Crystals that contain silicon: calculated elastic constant C33, transverse speed of sound and longitudinal speed of sound

Using MACE 0.3.16 with MACE-MPA-0, we computed the elastic constant C33, transverse speed of sound and longitudinal speed of sound of 8 crystals that contain silicon, and the table reports the results.

```
crystal          C33 (GPa)  transverse speed of sound (km/s)  longitudinal speed of sound (km/s)
Si4GeSn (P3m1)         142                             3.106                               5.795
SiGe9 (R3m)            148                             2.965                               5.190
Mg2ZrSiO6 (R3)         201                             4.519                               7.775
NbWSiC (R3m)           229                             2.459                               5.033
Ni3RuSi8 (R-3m)        244                             2.670                               6.408
Ni3IrSi4 (R3)          292                             2.710                               5.742
La2ZnSiO6 (R-3)        310                             3.247                               6.237
Co3PdSi4 (R3)          370                             3.558                               6.947
```

- As a rule, though not without exceptions, the crystals with the higher transverse speeds of sound also show the higher longitudinal speeds of sound.
- Compared with Ni3RuSi8, Si4GeSn has a higher transverse speed of sound (3.106 km/s versus 2.670 km/s) but a longitudinal speed of sound that is lower (5.795 km/s versus 6.408 km/s), contrary to the general tendency.
- The highest transverse speed of sound in the table belongs to Mg2ZrSiO6 (4.519 km/s), and the lowest to NbWSiC (2.459 km/s).